**Films that contain oxygen and their computed surface energy and ionisation energy**

The table lists surface energy and ionisation energy for 19 films that contain oxygen. All values were calculated with r2SCAN in VASP 6.6.1.

| crystal | crystal structure | film | surface energy (J/m²) | ionisation energy (eV) |
|---|---|---|---|---|
| NaIO4(001) | I4_1/a | 5.7 Å | 0.2 | 8.7 |
| Al3GaO6(11-20) | R-3 | 9.8 Å | 1.7 | 8.1 |
| Zn2CuAs2O8(001) | P-1 | 12.6 Å | 0.4 | 7.8 |
| HfO2(100) | Pca2_1 | 5.2 Å | 1.5 | 7.7 |
| SrBi2O6(11-20) | P-31m | 5.6 Å | 1.0 | 7.4 |
| HfMoO5(010) | Cm | 5.7 Å | 0.4 | 7.1 |
| CrIn2TeO8(010) | Cmmm | 10.3 Å | 0.7 | 6.7 |
| ZrSO(100) | P4/nmm | 7.2 Å | 1.0 | 6.1 |
| NaNO2(110) | Imm2 | 15.2 Å | 0.2 | 6.0 |
| AlInO3(11-20) | R3m | 9.7 Å | 1.5 | 5.9 |
| IrO2(110) | I4_1/amd | 5.5 Å | 1.7 | 5.8 |
| ZnCdO2(11-20) | R3m | 3.4 Å | 0.7 | 5.6 |
| Ag2O(111) | Pn-3m | 5.6 Å | 0.7 | 5.4 |
| ZnO(110) | rock salt | 7.6 Å | 1.8 | 5.0 |
| V2Mn2O7(010) | C2/m | 4.3 Å | 0.8 | 4.9 |
| MgZnO2(10-10) | R-3m | 5.2 Å | 1.9 | 4.0 |
| Fe2O3(0001) | R-3c | 8.8 Å | 1.9 | 3.6 |
| BaSrO2(11-20) | P-6m2 | 9.1 Å | 0.9 | 2.2 |
| Cs2O(11-20) | R-3m | 8.3 Å | 0.2 | 2.0 |

The ionisation energy and the surface energy show no clear relation in this table. NaNO2(110) and AlInO3(11-20) have nearly the same ionisation energy, 6.0 eV and 5.9 eV. Their surface energy differs clearly: 0.2 J/m² against 1.5 J/m². NaIO4(001) has the highest ionisation energy in the table, at 8.7 eV. Cs2O(11-20) has the lowest, at 2.0 eV.